The distance to the site's neighbours and change in volume per atom of point defects in crystals that contain iron

We calculate the distance to the site's neighbours and change in volume per atom of 10 point defects in crystals that contain iron with MEAM, using LAMMPS, and collect the values in the table below.

| crystal | crystal structure | defect | mean distance to neighbours (Å) | change in volume (%) |
|---|---|---|---|---|
| MnFe2Co | P2/m | 6.25% Ni | 2.45 | -0.1 |
| Fe5Co3 | Im-3m | Ni-doped, cell of 32 atoms | 2.47 | -0.1 |
| Fe | bcc | 3.12% Pd | 2.47 | 0.7 |
| Fe4Co | R-3m | 14.3% Mn | 2.49 | 0.2 |
| FeNi3 | Cu3Au type | Mn-doped, cell of 32 atoms | 2.51 | 0.2 |
| MnFe2Ni9 | P4/mmm | 5.56% Co | 2.52 | 0.0 |
| Fe2Ni | I4/mmm | 10% Cr, −2% biaxial strain in the (001) plane | 2.52 | 0.2 |
| MnFe3Ni4 | I4/mmm | 8.33% Cr | 2.53 | -0.1 |
| FeNi6 | R-3m | 16.7% Mn | 2.54 | 1.8 |
| Fe3Ni2 | P4/mmm | 25% Co | 2.55 | -0.2 |

The change in volume per atom is largest for FeNi6 with 16.7% Mn, at 1.8 %, and smallest for Fe3Ni2 with 25% Co, at -0.2 %. Comparing the change in volume per atom with the distance to the site's neighbours, we see no consistent pattern in this table.